# Crystals that contain oxygen with their calculated band gap on the k-point mesh and net spin moment per atom

This table gives calculated band gap on the k-point mesh and net spin moment per atom for 9 crystals that contain oxygen. The method is r2SCAN, and the calculations were done in VASP. The structures were relaxed with a different method, PBE+U, before these calculations. Zero stands for any gap under 0.1 eV. The mean atomic mass is given for reference. It is derived from the formula, not computed.

| crystal | gap on the k-point mesh (eV) | net moment per atom (μB) | mean atomic mass (u) |
|---|---|---|---|
| FeNi2P2O8 (P2_1/c) | 0.5 | 0.000 | 27.94 |
| Li2MnGaO4 (C2) | 1.2 | 0.167 | 25.32 |
| Na5VO5 (C2/c) | 2.5 | 0.000 | 22.35 |
| CaMn4Cr3O12 (Im-3) | 0.0 | 1.200 | 30.39 |
| Mn3Co9O16 (P-4m2) | 1.0 | 0.072 | 33.97 |
| Sr3NiRhO6 (R-3c) | 0.0 | 0.163 | 47.31 |
| MnSb2O5 (Cmc2_1) | 0.0 | 0.000 | 47.31 |
| NaCr2IO6 (I4/mmm) | 0.0 | 0.000 | 34.99 |
| LiV3CoO8 (C2/m) | 0.1 | 0.384 | 26.67 |

Knowing the net spin moment per atom of a crystal here says little about its mean atomic mass.